**Films that contain nitrogen: minimum direct gap and ionisation energy**

MS2 calculations in GPAW 26.7.0 give the minimum direct gap and ionisation energy of the 9 films that contain nitrogen listed here. Relaxation of the structures was done separately, with PBEsol.

```
crystal         crystal structure                     film  minimum direct gap (eV)  ionisation energy (eV)
Ga5In2N7(110)                   –  11 Å, In at the surface                     0.35                    4.77
Ga5B2N7(110)                    –   11 Å, B at the surface                     1.81                    6.36
InN(110)                        –  11 Å, In at the surface                     0.51                    5.30
Ga3As2N(11-20)               P3m1                    5.6 Å                     0.88                    5.22
Ga2PN(11-20)                  R3m                    5.3 Å                     0.95                    5.38
BN(10-10)                wurtzite                   11.0 Å                     5.12                    6.55
In2BN3(110)                     –   11 Å, B at the surface                     0.61                    6.12
ZnGeN2(010)                Pna2_1                    9.6 Å                     1.80                    6.08
GaN(110)                        –  11 Å, Ga at the surface                     1.78                    5.91
```

A higher ionisation energy tends to go with a larger minimum direct gap. Exceptions exist. For In2BN3(110), the ionisation energy is 6.12 eV and the minimum direct gap 0.61 eV, for Ga2PN(11-20) they are 5.38 eV and 0.95 eV, so the ionisation energy of In2BN3(110) is higher while its minimum direct gap is smaller.